**Computed effective hole mass, volume per atom, minimum direct gap and density for crystals of three elements**

The effective hole mass, volume per atom, minimum direct gap and density of the 8 crystals of three elements in the following table are calculated values, obtained with rev-vdW-DF2 as implemented in VASP 6.6.1.

```
crystal   structure  hole mass (mₑ)  volume per atom (Å³)  minimum direct gap (eV)  density (g/cm³)
SnBi4Te7      P-3m1             0.1                 34.30                      0.3            7.454
PbBi2Se4       R-3m             0.2                 29.06                      0.3            7.681
AlSbO3         P4mm             0.4                 11.54                      2.0            5.663
HfPtSe4      P2_1/m             0.6                 23.66                      0.5            8.064
Pt3SnS8        C2/m             0.7                 19.71                      1.1            6.742
Sb2S2O         C2/m             1.2                 21.83                      1.1            4.924
CdPbBr4        P2/m             1.2                 32.12                      2.9            5.508
Hg3SO6       P3_121             1.6                 14.91                      0.8            8.126
```

The density and the minimum direct gap tend to move in opposite directions: where the density is higher, the minimum direct gap is mostly smaller. Hg3SO6 and SnBi4Te7 go against this: Hg3SO6 has the higher density of the two (8.126 g/cm³ against 7.454 g/cm³), yet its minimum direct gap is larger (0.8 eV against 0.3 eV). The density is highest for Hg3SO6, at 8.126 g/cm³, and lowest for Sb2S2O, at 4.924 g/cm³.